### The minimum direct gap, ionisation energy and electron affinity of films with (11-20) faces from calculation

Each row of the table is one of 11 films with (11-20) faces. The columns give the minimum direct gap, ionisation energy and electron affinity. All entries were obtained with HSE06 in VASP. Structures were not relaxed in this step. They had been relaxed beforehand with r2SCAN.

| crystal | crystal structure | film | minimum direct gap (eV) | ionisation energy (eV) | electron affinity (eV) |
|---|---|---|---|---|---|
| AlGa3InP5(11-20) | R3m | 3.9 Å | 2.837 | 6.1 | 3.43 |
| ZnHgTeSe(11-20) | R3m | 4.3 Å | 2.585 | 6.0 | 3.38 |
| Al2In3As3P2(11-20) | R3m | 8.3 Å | 2.118 | 5.7 | 3.71 |
| CdPbTeSe(11-20) | R3m | 4.3 Å | 2.829 | 5.6 | 3.16 |
| ZnHg4Te5(11-20) | R3m | 4.5 Å | 2.102 | 5.6 | 3.45 |
| Ge(11-20) | P6_3/mmc | 10.0 Å, H-capped | 1.982 | 4.8 | 3.07 |
| LaCuO2(11-20) | R-3m | 7.7 Å | 3.494 | 4.7 | 1.30 |
| PbTe(11-20) | NiAs type | 13.5 Å | 1.161 | 4.7 | 3.75 |
| CaCd2P2(11-20) | P-3m1 | 8.5 Å | 1.382 | 4.6 | 3.26 |
| SrGaSiH(11-20) | P3m1 | 8.3 Å | 1.131 | 4.2 | 3.19 |
| Sr2Au2AsP(11-20) | P-6m2 | 11.0 Å | 0.452 | 3.9 | 3.47 |

The largest minimum direct gap in the table belongs to LaCuO2(11-20), with 3.494 eV. The smallest belongs to Sr2Au2AsP(11-20), with 0.452 eV. Where the minimum direct gap is larger, the ionisation energy is mostly higher too. Compare LaCuO2(11-20) with Al2In3As3P2(11-20). LaCuO2(11-20) has the larger minimum direct gap of the two, 3.494 eV against 2.118 eV. Its ionisation energy is still lower, 4.7 eV against 5.7 eV. This pair is an exception.